**Data set of films that contain hydrogen with ionisation energy, minimum direct gap and surface energy**

Listed below are the ionisation energy, minimum direct gap and surface energy of 14 films that contain hydrogen, as calculated with PBEsol in the unnamed code.

| crystal | crystal structure | film | ionisation energy (eV) | minimum direct gap (eV) | surface energy (J/m²) |
|---|---|---|---|---|---|
| SrCdSnH2(11-20) | P3m1 | 14.2 Å | 4.126 | 0.7 | 0.6 |
| Li2HCl(10-10) | R-3m | 3.8 Å | 5.534 | 3.7 | 0.3 |
| Li4HN(110) | I4_1/a | 3.4 Å | 2.744 | 1.3 | 0.8 |
| MgH2(001) | rutile | 4.5 Å | 4.935 | 3.2 | 0.9 |
| HC2N3(110) | Cmc2_1 | 11.6 Å | 6.600 | 3.3 | 0.4 |
| ScZn2Te3H(11-20) | P-6m2 | 9.7 Å | 4.830 | 0.5 | 0.3 |
| RbGaSbH(11-20) | P3m1 | 10.9 Å | 4.111 | 1.7 | 0.4 |
| NaHO(010) | P2_1/m | 8.4 Å | 4.228 | 2.8 | 0.4 |
| CdHClO(11-20) | P6_3mc | 3.7 Å | 7.562 | 3.5 | 0.3 |
| LiH(110) | rock salt | 12.6 Å | 4.190 | 2.7 | 0.8 |
| CaPbH4(100) | Pmn2_1 | 9.0 Å | 3.172 | 1.1 | 0.4 |
| Cs2PtH3F3(110) | Fmm2 | 9.3 Å | 5.493 | 2.5 | 0.2 |
| LaH3(110) | Fm-3m | 11.7 Å | 2.462 | 0.6 | 0.9 |
| Li2HIO(001) | Pnma | 6.5 Å | 6.011 | 4.0 | 0.2 |

Of all entries, CdHClO(11-20) has the highest ionisation energy (7.562 eV) and LaH3(110) the lowest (2.462 eV). A larger minimum direct gap usually goes with a higher ionisation energy in this table, with some exceptions. Not every pair follows this. Li4HN(110) has a larger minimum direct gap than ScZn2Te3H(11-20), 1.3 eV against 0.5 eV, yet its ionisation energy is lower: 2.744 eV against 4.830 eV. The 3 crystals that contain oxygen have a mean ionisation energy of 5.934 eV. For the others, the mean is 4.382 eV.